### Minimum direct gap, maximum zone-centre phonon frequency without LO shift and volume per atom calculated for crystals that contain aluminium

For 14 crystals that contain aluminium we have calculated the minimum direct gap, maximum zone-centre phonon frequency without LO shift and volume per atom with HSE06, using the unnamed plane-wave code, and the results are collected in the following table. Unlike the other columns, the mean atomic mass is not calculated but follows from the formula alone.

| crystal | minimum direct gap (eV) | max. phonon at Γ, no LO shift (cm⁻¹) | volume per atom (Å³) | mean atomic mass (u) |
|---|---|---|---|---|
| Al2Se3 (I4_1md) | 3.527 | 463.78 | 27.994 | 58 |
| AlGaCu2Se4 (I-4) | 1.784 | 352.87 | 22.049 | 67 |
| Al2Ru (Fddd) | 1.738 | 479.38 | 13.625 | 52 |
| Al2Au2SeS3 (C2) | 2.590 | 435.87 | 21.700 | 78 |
| Al2In3P5 (R3m) | 2.046 | 452.40 | 23.542 | 55 |
| AlAuSe2 (I-42d) | 1.146 | 353.33 | 24.280 | 95 |
| Al5InP6 (C222) | 2.329 | 452.05 | 21.277 | 36 |
| AlSb (zinc blende) | 2.264 | 319.20 | 29.349 | 74 |
| Al2Ag2SeS3 (C2) | 2.911 | 437.14 | 22.195 | 56 |
| Li2Al2SeS3 (C2) | 4.358 | 437.50 | 20.580 | 30 |
| Zn2AlAuTe4 (I-42m) | 1.636 | 314.49 | 29.499 | 108 |
| AlGaIn2Te4 (I-42m) | 0.288 | 319.02 | 30.854 | 105 |
| AlGaCu2Te4 (I-4) | 1.679 | 309.00 | 27.653 | 92 |
| Mg2AlCuSe4 (I-42m) | 2.715 | 352.35 | 24.138 | 57 |

The maximum zone-centre phonon frequency without LO shift spans a range from 309.00 cm⁻¹ for AlGaCu2Te4 up to 479.38 cm⁻¹ for Al2Ru. The mean atomic mass tends to run against the maximum zone-centre phonon frequency without LO shift. Crystals whose maximum zone-centre phonon frequency without LO shift is higher mostly show a lower mean atomic mass, though not in every case. Exceptions exist, and Al2Se3 and Li2Al2SeS3 provide one. Although Al2Se3 has the higher maximum zone-centre phonon frequency without LO shift of the two, 463.78 cm⁻¹ against 437.50 cm⁻¹, its mean atomic mass of 58 u is higher than that of Li2Al2SeS3, 30 u. If we separate the 3 crystals that contain tellurium from the rest, the mean maximum zone-centre phonon frequency without LO shift is 314.17 cm⁻¹ in the first group and 412.35 cm⁻¹ in the second. A similar maximum zone-centre phonon frequency without LO shift does not mean a similar mean atomic mass, as AlAuSe2 and Mg2AlCuSe4 show. Their maximum zone-centre phonon frequency without LO shift is 353.33 cm⁻¹ and 352.35 cm⁻¹, their mean atomic mass 95 u and 57 u.